### Calculated density of states near the Fermi level, surface energy, work function and mean nearest-neighbour distance of films that contain palladium

The table below lists the density of states near the Fermi level, surface energy, work function and mean nearest-neighbour distance of 12 films that contain palladium, all calculated with PBE in GPAW 26.7.0.

| crystal | crystal structure | film | DOS within 0.2 eV of the Fermi level (states/eV per atom) | surface energy (J/m²) | work function (eV) | mean nearest-neighbour distance (Å) |
|---|---|---|---|---|---|---|
| PdSe2(010) | Pa-3 | 6.3 Å | 0.252 | 0.184 | 5.1 | 2.49 |
| PdSi(001) | P2_13 | 7.3 Å | 0.340 | 0.559 | 4.6 | 2.48 |
| SrZnPdSi2(100) | I-4m2 | 8.5 Å | 0.417 | 0.980 | 3.8 | 2.60 |
| BaPd2As2(100) | I4/mmm | 9.0 Å | 0.462 | 0.619 | 3.7 | 2.67 |
| AuPdSn8(010) | C222 | 17.7 Å | 0.463 | 0.335 | 4.0 | 2.82 |
| Pd2PbAs2(100) | P4/nmm | 4.4 Å | 0.468 | 0.350 | 4.4 | 2.58 |
| PdWSi(001) | Pnma | 7.5 Å | 0.521 | 1.715 | 4.6 | 2.47 |
| Ca2CdPd(010) | Amm2 | 4.2 Å | 0.550 | 0.566 | 2.9 | 2.84 |
| ScZnAlPd(110) | F-43m | 9.0 Å | 0.619 | 1.201 | 4.0 | 2.67 |
| LaPd2Ge2(100) | I4/mmm | 4.4 Å | 0.844 | 1.071 | 4.0 | 2.58 |
| Ti2Pd(110) | I4/mmm | 8.8 Å | 1.399 | 1.921 | 4.0 | 2.69 |
| Pd2Rh(0001) | CdI2 type | 20.2 Å | 2.073 | 1.335 | 5.1 | 2.74 |

In most cases a higher density of states near the Fermi level goes with a higher surface energy. Pd2PbAs2(100) and SrZnPdSi2(100) are a case where the tendency fails, since Pd2PbAs2(100) has the higher density of states near the Fermi level (0.468 states/eV per atom compared with 0.417 states/eV per atom) but a surface energy that is lower (0.350 J/m² compared with 0.980 J/m²). The surface energy is highest for Ti2Pd(110), at 1.921 J/m², and lowest for PdSe2(010), at 0.184 J/m².